Calculated values of electron affinity, ionisation energy and band gap for 12 films with (11-20) faces are given below. All runs used PBE+D3(BJ) in VASP. The crystal structures had been relaxed with PBEsol before these calculations.

```
crystal          crystal structure    film  electron affinity (eV)  ionisation energy (eV)  band gap (eV)
Mg2BrCl3(11-20)              P-6m2  10.8 Å                   3.580                     6.6          3.019
Zn3SeS2(11-20)                P3m1   3.9 Å                   3.203                     5.9          2.731
ZnSe(11-20)               wurtzite   8.0 Å                   3.596                     5.8          2.223
Zn2SeS(11-20)                  R3m   5.8 Å                   3.602                     5.8          2.179
NaBiS2(11-20)                 R-3m   8.0 Å                   2.896                     4.7          1.846
CuCl(11-20)               wurtzite   3.7 Å                   3.125                     4.8          1.673
BaSrPI(11-20)                  R3m   9.2 Å                   1.960                     3.2          1.283
AlGa2As3(11-20)               P3m1   8.0 Å                   4.061                     5.1          1.021
Al4C3(11-20)                  R-3m   8.3 Å                   3.777                     4.8          0.985
Li2SnN2(11-20)               P-3m1   8.1 Å                   3.600                     4.3          0.668
CaGe2(11-20)                P6_3mc   8.0 Å                   3.756                     4.1          0.393
SnGeSiC(11-20)                P3m1   7.4 Å                   4.245                     4.5          0.288
```

- The largest band gap in the table was found for Mg2BrCl3(11-20), at 3.019 eV. The smallest band gap was that of SnGeSiC(11-20), at 0.288 eV.
- The table showed a tendency for the ionisation energy to be higher in crystals whose band gap was larger.
- NaBiS2(11-20) and AlGa2As3(11-20) were one exception. Although NaBiS2(11-20) had the larger band gap (1.846 eV, against 1.021 eV for AlGa2As3(11-20)), its ionisation energy of 4.7 eV was lower than the 5.1 eV of AlGa2As3(11-20).
- The mean band gap was 2.378 eV among the 3 crystals that contain selenium and 1.242 eV among the rest.